### Computed band gap, effective hole mass and formation energy for crystals that contain boron

For 10 crystals that contain boron, we calculate the band gap, effective hole mass and formation energy with r2SCAN, running the calculations in GPAW, and collect the results in the table below.

```
crystal,structure,band gap (eV),hole mass (mₑ),formation energy (eV/atom)
NaBBr4,Cmcm,4.87,2.335,-1.077
BP,zinc blende,1.42,0.265,-0.480
Al2BAsP2,Imm2,1.28,0.285,-0.453
B3P2N,Cmc2_1,0.94,0.342,-0.337
LuScB2S6,R-3,1.98,0.618,-1.330
GaB3P4,P-43m,0.60,0.243,-0.252
GaB2Sb2As,Imm2,0.60,0.164,0.095
B2PN,Pmn2_1,0.56,0.348,-0.351
BSb,zinc blende,0.86,0.195,0.292
AlB5O,C2/m,0.91,0.356,-0.552
```

Between GaB2Sb2As, at 0.164 mₑ, and NaBBr4, at 2.335 mₑ, lie the effective hole masses of all the other crystals. Where the effective hole mass is larger, the formation energy tends to be lower. Compare B3P2N with BP. The effective hole mass is larger for B3P2N, 0.342 mₑ against 0.265 mₑ, and still the formation energy of B3P2N is higher: -0.337 eV/atom against -0.480 eV/atom.